GPAW calculations with PBEsol+D3(BJ) gave the band gap, maximum zone-centre phonon frequency without LO shift and density of the 7 crystals that contain cadmium set out in the table.

```
crystal	structure	band gap (eV)	max. phonon at Γ, no LO shift (cm⁻¹)	density (g/cm³)
LiCd	Fd-3m	0.000	367	5.886
CdSnTe2	P4/mmm	0.000	123	7.353
CdSnSe2	P4/mmm	0.000	145	6.968
CdSe	wurtzite	0.601	196	5.848
ZnCdSe2	P3m1	0.731	222	5.736
BeCdSeS	P3m1	1.011	530	4.870
NaCdF3	cubic perovskite	2.376	476	3.948
```

The maximum zone-centre phonon frequency without LO shift is highest for BeCdSeS (530 cm⁻¹) and lowest for CdSnTe2 (123 cm⁻¹). On the whole, crystals with a higher maximum zone-centre phonon frequency without LO shift have a lower density. The tendency is not without exceptions. LiCd goes against this: its maximum zone-centre phonon frequency without LO shift is higher than that of CdSe (367 cm⁻¹ against 196 cm⁻¹), yet its density is higher (5.886 g/cm³ against 5.848 g/cm³). PBEsol+D3(BJ) tends to give band gaps below the measured values.